The band gap and mean nearest-neighbour distance of 13 crystals that contain zinc have been calculated with r2SCAN, using the unnamed code. The results are collected in the following table.

| crystal | band gap (eV) | mean nearest-neighbour distance (Å) |
|---|---|---|
| Mg3ZnAg2 (P6_3/mmc) | 0.000 | 2.704 |
| La2Zn17 (R-3m) | 0.000 | 2.638 |
| Hf2Zn (I4/mmm) | 0.000 | 2.894 |
| ZnGaSbS (R3m) | 0.235 | 2.435 |
| Zn3CdTe3Se (P3m1) | 0.701 | 2.626 |
| ZnAs2 (I4_122) | 0.710 | 2.473 |
| NaZnAs (P4/nmm) | 0.936 | 2.732 |
| Zn2BeTeSe2 (P3m1) | 1.877 | 2.376 |
| Zn3SeS2 (Imm2) | 2.314 | 2.351 |
| ZnTeH4N2 (P2_1) | 2.759 | 1.355 |
| Mg3ZnSe2S2 (C2) | 3.235 | 2.422 |
| Mg3Zn2O5 (Immm) | 3.419 | 2.101 |
| Mg7ZnO8 (Cmmm) | 4.745 | 2.095 |

Crystals with a larger band gap tend to have a smaller mean nearest-neighbour distance. An exception is found in NaZnAs and ZnGaSbS: the band gap of NaZnAs is larger (0.936 eV against 0.235 eV), yet its mean nearest-neighbour distance is larger (2.732 Å against 2.435 Å). The mean nearest-neighbour distance ranges from 1.355 Å for ZnTeH4N2 to 2.894 Å for Hf2Zn. Some of these crystals exist only on paper, and calculations of this kind do not show whether all of them can be made.